### A table of volume per atom, density, effective electron mass and Debye temperature for crystals that contain silicon

Consider the 10 crystals that contain silicon in the table below, whose volume per atom, density, effective electron mass and Debye temperature have been obtained from PBEsol calculations run in VASP 6.6.1.

| crystal | structure | volume per atom (Å³) | density (g/cm³) | electron mass (mₑ) | elastic Debye temperature (K) |
|---|---|---|---|---|---|
| Cu2HgSiS4 | I-42m | 18.8 | 5.34 | 0.1 | 299.0 |
| Si3Sn2C | P321 | 19.9 | 4.65 | 0.5 | 417.4 |
| In2SiGeO7 | Cm | 12.5 | 5.35 | 0.3 | 448.3 |
| HfSi3C4 | Amm2 | 11.7 | 5.53 | 0.4 | 593.0 |
| SiGeSn2O8 | Imm2 | 10.4 | 6.18 | 0.2 | 606.2 |
| Hf2SiGeO8 | P2/m | 10.5 | 7.71 | 0.4 | 608.5 |
| CaSi2O5 | C2/c | 10.1 | 3.62 | 0.4 | 678.5 |
| Si9C | I-4 | 17.6 | 2.50 | 0.3 | 681.3 |
| SiGe5N8 | R-3m | 9.7 | 6.18 | 0.4 | 831.9 |
| Si3GeO8 | Cmmm | 8.2 | 4.78 | 0.4 | 1023.3 |

Of all the crystals in the table, Si3GeO8 has the highest Debye temperature, 1023.3 K, and Cu2HgSiS4 the lowest, 299.0 K. As a rule, though not without exceptions, a larger volume per atom goes together with a lower Debye temperature in this table. Si9C and SiGeSn2O8 go against this tendency. Si9C has the larger volume per atom (17.6 Å³ against 10.4 Å³), yet its Debye temperature is higher: 681.3 K against 606.2 K.